## Calculated maximum shift of a host atom and defect formation energy of point defects in crystals that contain platinum

We calculated the maximum shift of a host atom and defect formation energy of 14 point defects in crystals that contain platinum with PBEsol, using Quantum ESPRESSO 7.5. The results are collected in the table.

```
crystal      crystal structure                                             defect  max. shift of a host atom (Å)  defect formation energy (eV)
Fe3Pt               Cu3Au type                       Pt vacancy, cell of 31 atoms                          0.058                           2.8
CoPt                    P4/mmm                       Pt vacancy, cell of 31 atoms                          0.060                           2.2
Nb3Pt                    Pm-3n                       Pt vacancy, cell of 31 atoms                          0.043                           3.2
HgPt10Si2Pb               Pmmm  Pb-on-Pt antisite (site 3 of 4), cell of 28 atoms                          0.226                           0.6
Nb2PtRu                 P4/mmm                Ru-on-Nb antisite, cell of 32 atoms                          0.183                           0.1
ZnPt3O6                   Cmmm          O vacancy (4-fold site), cell of 29 atoms                          0.191                           3.1
PtTe                      R-3m                   N interstitial, cell of 29 atoms                          0.294                           2.9
Pt2SiGe                   P4mm                Pt-on-Ge antisite, cell of 32 atoms                          0.238                           0.8
AlPtMo6                   Pm-3                       Pt vacancy, cell of 31 atoms                          0.055                           4.4
AuPt                      R-3m                Au-on-Pt antisite, cell of 32 atoms                          0.025                           0.1
In4AuPt                   R-3m                Au-on-Pt antisite, cell of 24 atoms                          0.052                           0.7
Ti2VPt                 Heusler                        V vacancy, cell of 31 atoms                          0.054                           0.6
CuPt2W                  P4/mmm                   O interstitial, cell of 33 atoms                          0.219                           1.6
LiPtF6                     R-3                  Li interstitial, cell of 33 atoms                          0.216                          −5.2
```

Of the crystals in the table, the N interstitial in PtTe has the largest maximum shift of a host atom (0.294 Å) and the Au-on-Pt antisite in AuPt the smallest (0.025 Å). Knowing the defect formation energy of a crystal in this table tells little about its maximum shift of a host atom.